# Table of ionisation energy, minimum direct gap and surface energy for films with (010) faces

For 13 films with (010) faces, we calculated the ionisation energy, minimum direct gap and surface energy with PBE in GPAW 26.7.0, and the results are listed in the table.

```
crystal	crystal structure	film	ionisation energy (eV)	minimum direct gap (eV)	surface energy (J/m²)
Y2Cl3(010)	C2/m	7.7 Å	2.947	0.2	0.576
Na2S(010)	Pnma	10.8 Å	4.114	1.8	0.413
Mg3ZnO4(010)	C2/m	4.5 Å	4.334	0.7	2.028
Pb5Se4S(010)	Immm	9.3 Å	4.517	0.8	0.214
SnPb2S3(010)	P2_1/m	8.4 Å	4.645	1.5	0.157
Mg3CdO4(010)	C2/m	6.2 Å	4.716	1.0	1.629
Cs2BrCl(010)	C2/m	10.2 Å	5.292	3.9	0.166
BaAg2SnSe4(010)	I222	11.6 Å	5.308	1.1	0.153
Ag2GeS3(010)	Cmc2_1	3.5 Å	5.424	1.4	0.172
Ti2N2O(010)	Cc	7.7 Å	6.261	1.8	1.086
MgZnO2(010)	Pmc2_1	5.7 Å	6.332	2.3	0.860
Al2O3(010)	Pnnm	14.6 Å	7.418	3.3	1.569
GeSnO4(010)	P2_1/c	4.7 Å	8.154	2.0	0.894
```

You will see that minimum direct gap and ionisation energy tend to rise together: where the minimum direct gap is larger, the ionisation energy is mostly higher as well. The tendency does not hold everywhere. Take Na2S(010) and Mg3CdO4(010): Na2S(010) has the larger minimum direct gap, 1.8 eV against 1.0 eV, but its ionisation energy of 4.114 eV is lower than the 4.716 eV of Mg3CdO4(010). The same thing happens for Cs2BrCl(010) and Ti2N2O(010). Although Cs2BrCl(010) has the larger minimum direct gap of the two (3.9 eV compared with 1.8 eV), its ionisation energy (5.292 eV) is lower than that of Ti2N2O(010) (6.261 eV).